### Calculated density and mean nearest-neighbour distance for crystals of space group Pm-3m

For 8 crystals of space group Pm-3m I calculated the density and mean nearest-neighbour distance with r2SCAN+D4, using the unnamed code, and collected the results in the table below.

\begin{tabular}{lrr}
\hline
crystal & density (g/cm³) & mean nearest-neighbour distance (Å) \\
\hline
Cs3SF & 4.19 & 3.05 \\
Na3LiH4 & 1.33 & 2.32 \\
NaLi3H4 & 1.03 & 2.13 \\
Cs3TeF & 4.59 & 3.15 \\
ThB6 & 7.17 & 1.82 \\
NaLi3F4 & 2.69 & 2.10 \\
Mg3ZnO4 & 4.50 & 2.11 \\
Na3LiF4 & 2.80 & 2.24 \\
\hline
\end{tabular}

In this table I can't see any clear relation between density and mean nearest-neighbour distance. Compare Cs3TeF and Mg3ZnO4. Their density is almost equal, 4.59 g/cm³ and 4.50 g/cm³, while the mean nearest-neighbour distance is 3.15 Å for Cs3TeF and 2.11 Å for Mg3ZnO4.